Below are calculated values of mean nearest-neighbour distance, density of states near the Fermi level and surface energy for 14 films with (001) faces. All calculations used PBE in GPAW 26.7.0.

| crystal | crystal structure | film | mean nearest-neighbour distance (Å) | DOS within 0.2 eV of the Fermi level (states/eV per atom) | surface energy (J/m²) |
|---|---|---|---|---|---|
| LaB12(001) | Fm-3m | 3.8 Å | 1.74 | 0.199 | 3.143 |
| WSi2(001) | I4/mmm | 7.8 Å | 2.57 | 0.626 | 2.422 |
| TaB(001) | rock salt | 9.2 Å | 2.25 | 0.206 | 2.107 |
| MoSiGe(001) | Cmcm | 4.6 Å | 2.55 | 0.760 | 1.806 |
| Pd(001) | fcc | 9.8 Å | 2.77 | 2.176 | 1.539 |
| Ti2NbN3(001) | I4/mmm | 6.5 Å | 2.09 | 0.359 | 1.313 |
| SiC(001) | rock salt | 16.2 Å | 2.02 | 0.223 | 1.270 |
| Sc2AlAs3(001) | Immm | 5.7 Å | 2.66 | 0.530 | 1.256 |
| AlNi(001) | Pmmn | 5.1 Å | 2.42 | 0.562 | 1.166 |
| Mg(001) | fcc | 6.8 Å | 3.12 | 0.631 | 0.703 |
| PdSi(001) | P2_13 | 9.8 Å | 2.50 | 0.380 | 0.583 |
| Ga(001) | Cmce | 9.3 Å | 2.56 | 0.337 | 0.557 |
| AuSn4(001) | Ccce | 6.7 Å | 2.74 | 0.559 | 0.414 |
| In(001) | bcc | 9.5 Å | 3.22 | 0.454 | 0.367 |

- The mean nearest-neighbour distance and the density of states near the Fermi level tend to rise together. Where the mean nearest-neighbour distance is larger, the density of states near the Fermi level is mostly higher.
- One exception is In(001) against MoSiGe(001): In(001) has the larger mean nearest-neighbour distance (3.22 Å against 2.55 Å), yet its density of states near the Fermi level is lower (0.454 states/eV per atom against 0.760 states/eV per atom).
- The mean nearest-neighbour distance of Pd(001), 2.77 Å, is close to that of AuSn4(001), 2.74 Å. Their densities of states near the Fermi level differ clearly: 2.176 states/eV per atom against 0.559 states/eV per atom.
- The extremes of mean nearest-neighbour distance are 3.22 Å for In(001) and 1.74 Å for LaB12(001).